# Crystals that contain barium and their calculated density, Young's modulus, Debye temperature and elastic constant C11

For 18 crystals that contain barium, the density, Young's modulus, Debye temperature and elastic constant C11 were calculated with HSE06 using the unnamed plane-wave code, and the results are collected in the table below.

```json
[
  {"crystal": "Ba3GaO", "structure": "Pm-3m", "density (g/cm³)": 5.134, "Young's modulus (GPa)": 39.86, "elastic Debye temperature (K)": 180.40, "C11 (GPa)": 50.9},
  {"crystal": "BaMgSi3", "structure": "I-4m2", "density (g/cm³)": 3.667, "Young's modulus (GPa)": 39.97, "elastic Debye temperature (K)": 237.89, "C11 (GPa)": 70.3},
  {"crystal": "BaSr2CaSb2O", "structure": "I4mm", "density (g/cm³)": 4.646, "Young's modulus (GPa)": 58.86, "elastic Debye temperature (K)": 237.67, "C11 (GPa)": 81.2},
  {"crystal": "BaCa3Sb2O", "structure": "I4mm", "density (g/cm³)": 4.297, "Young's modulus (GPa)": 63.71, "elastic Debye temperature (K)": 265.35, "C11 (GPa)": 89.6},
  {"crystal": "BaSr3Sb2O", "structure": "I4mm", "density (g/cm³)": 4.891, "Young's modulus (GPa)": 64.48, "elastic Debye temperature (K)": 240.95, "C11 (GPa)": 82.4},
  {"crystal": "Ba6SiGeO2", "structure": "P4/mmm", "density (g/cm³)": 5.146, "Young's modulus (GPa)": 69.70, "elastic Debye temperature (K)": 247.24, "C11 (GPa)": 81.8},
  {"crystal": "BaO", "structure": "NiAs type", "density (g/cm³)": 6.234, "Young's modulus (GPa)": 78.08, "elastic Debye temperature (K)": 265.43, "C11 (GPa)": 115.5},
  {"crystal": "BaMgGa3", "structure": "I-4m2", "density (g/cm³)": 5.153, "Young's modulus (GPa)": 84.12, "elastic Debye temperature (K)": 298.68, "C11 (GPa)": 79.8},
  {"crystal": "BaMgAl3", "structure": "I-4m2", "density (g/cm³)": 3.216, "Young's modulus (GPa)": 89.55, "elastic Debye temperature (K)": 384.27, "C11 (GPa)": 83.5},
  {"crystal": "Ba4CaO5", "structure": "I4/m", "density (g/cm³)": 5.651, "Young's modulus (GPa)": 102.32, "elastic Debye temperature (K)": 326.99, "C11 (GPa)": 131.4},
  {"crystal": "Ba2AgSbO6", "structure": "I4/m", "density (g/cm³)": 6.870, "Young's modulus (GPa)": 110.91, "elastic Debye temperature (K)": 336.79, "C11 (GPa)": 221.6},
  {"crystal": "BaAuSi2Ge", "structure": "I4mm", "density (g/cm³)": 7.227, "Young's modulus (GPa)": 125.05, "elastic Debye temperature (K)": 317.08, "C11 (GPa)": 147.1},
  {"crystal": "Ba2TaGaO6", "structure": "Fm-3m", "density (g/cm³)": 7.916, "Young's modulus (GPa)": 233.44, "elastic Debye temperature (K)": 479.22, "C11 (GPa)": 252.2},
  {"crystal": "Ba2ZrPdO6", "structure": "Fm-3m", "density (g/cm³)": 6.970, "Young's modulus (GPa)": 256.33, "elastic Debye temperature (K)": 532.13, "C11 (GPa)": 329.6},
  {"crystal": "Ba2AlRuO6", "structure": "Fm-3m", "density (g/cm³)": 6.806, "Young's modulus (GPa)": 257.29, "elastic Debye temperature (K)": 557.67, "C11 (GPa)": 264.9},
  {"crystal": "Ba2TiTaO6", "structure": "Fm-3m", "density (g/cm³)": 7.572, "Young's modulus (GPa)": 266.35, "elastic Debye temperature (K)": 524.19, "C11 (GPa)": 324.1},
  {"crystal": "KBaTa2O6", "structure": "Fm-3m", "density (g/cm³)": 8.016, "Young's modulus (GPa)": 298.62, "elastic Debye temperature (K)": 539.48, "C11 (GPa)": 412.6},
  {"crystal": "KBaV2O6", "structure": "Fm-3m", "density (g/cm³)": 5.512, "Young's modulus (GPa)": 327.10, "elastic Debye temperature (K)": 721.79, "C11 (GPa)": 352.5}
]
```

- The highest elastic constant C11 in the table belongs to KBaTa2O6, at 412.6 GPa, while the lowest is that of Ba3GaO, at 50.9 GPa.
- In most cases, a higher elastic constant C11 is accompanied by a higher Young's modulus.
- Compared with BaMgGa3, BaCa3Sb2O has the higher elastic constant C11 (89.6 GPa against 79.8 GPa) and nevertheless the lower Young's modulus (63.71 GPa against 84.12 GPa), contrary to the tendency.
- Separating the 3 crystals that contain tantalum from the remainder gives mean values of the elastic constant C11 of 329.6 GPa and 145.5 GPa, respectively.